This table covers 7 point defects in crystals that contain vanadium and gives maximum gap near the Fermi level, change in volume per atom and maximum atomic spin moment for each. The values come from PBEsol calculations run in the unnamed code.

```
crystal    crystal structure                      defect  max. gap near the Fermi level (eV)  change in volume (%)  max. spin moment of an atom (μB)
NbVO5                     Cc                        5% N                                 0.9                 0.495                               0.5
Ta3VO10                   Pm                       10% N                                 0.2                 0.924                               0.7
LuVO4                 I4_1/a  Ti-doped, cell of 24 atoms                                 2.4                 0.768                               0.1
Sr3V2O8                 R-3m  Rb-doped, cell of 52 atoms                                 3.6                 1.198                               0.1
VSeO4                 P2_1/c                    6.25% Cl                                 1.0                 0.506                               0.9
NaV3O8                P2_1/m                    8.33% Hf                                 1.5                 2.272                               0.4
TaNbV2O10                 Pm                        5% N                                 1.0                 0.085                               0.4
```

Crystals with a larger maximum atomic spin moment tend to have a smaller maximum gap near the Fermi level. Compare VSeO4 with 6.25% Cl with NbVO5 with 5% N. The maximum atomic spin moment is 0.9 μB for VSeO4 with 6.25% Cl and 0.5 μB for NbVO5 with 5% N. The maximum gap near the Fermi level is 1.0 eV and 0.9 eV. So VSeO4 with 6.25% Cl has the larger maximum atomic spin moment and yet the larger maximum gap near the Fermi level.